Using SevenNet 0.13.0 with SevenNet-l3i5, we calculated the elastic constant C44, transverse speed of sound and elastic constant C11 of 9 crystals of space group I4_1md. The table summarises these values.

```
crystal  C44 (GPa)  transverse speed of sound (km/s)  C11 (GPa)
InIrO4          64                              2.54     338.30
NbAs            74                              3.02     269.93
HfNbO4          56                              3.06     397.98
GaIrO4          92                              3.11     369.06
HfVO4           79                              3.38     396.53
AlIrO4         119                              3.68     455.87
NbN            109                              4.20     552.73
CrFeB2         142                              4.25     364.89
SiCO4          113                              4.99     313.91
```

Crystals with a higher transverse speed of sound mostly have a higher elastic constant C44 as well, although this is a tendency rather than a strict rule. Not every pair follows this. Although HfNbO4 has a higher transverse speed of sound than InIrO4 (3.06 km/s against 2.54 km/s), its elastic constant C44 is lower (56 GPa against 64 GPa).